For 15 crystals of space group F-43m, the following table gives the elastic constant C12, elastic constant C11 and maximum zone-centre phonon frequency without LO shift. All values were calculated with PET-OMat-S, using UPET 0.3.1.

| crystal | C12 (GPa) | C11 (GPa) | max. phonon at Γ, no LO shift (cm⁻¹) |
|---|---|---|---|
| Li2InTl | 21.69 | 11 | 219.5 |
| In2AuBi | 46.68 | 39 | 83.6 |
| Li2InNi | 48.67 | 73 | 402.8 |
| BaGaCuH6 | 48.72 | 65 | 1028.6 |
| LiAlAuPb | 50.06 | 28 | 201.6 |
| LiMgCdPd | 60.02 | 74 | 330.7 |
| LuZnInNi | 78.53 | 113 | 162.8 |
| ScZrGaAu | 97.13 | 105 | 191.8 |
| ZrHfAlCu | 100.24 | 69 | 239.4 |
| ZrHfAlPd | 107.89 | 112 | 237.0 |
| ScZrPd4 | 122.74 | 200 | 305.2 |
| Ni2CuSn | 151.49 | 138 | 218.2 |
| AlNiCuAu | 155.62 | 137 | 259.2 |
| YScIr4 | 158.75 | 290 | 233.1 |
| CoW2Si | 219.53 | 290 | 256.3 |

By and large, elastic constant C12 and elastic constant C11 rise together in this table, with a higher elastic constant C12 usually meaning a higher elastic constant C11. An exception is LiAlAuPb: its elastic constant C12 is higher than that of Li2InNi (50.06 GPa against 48.67 GPa), yet its elastic constant C11 is lower (28 GPa against 73 GPa).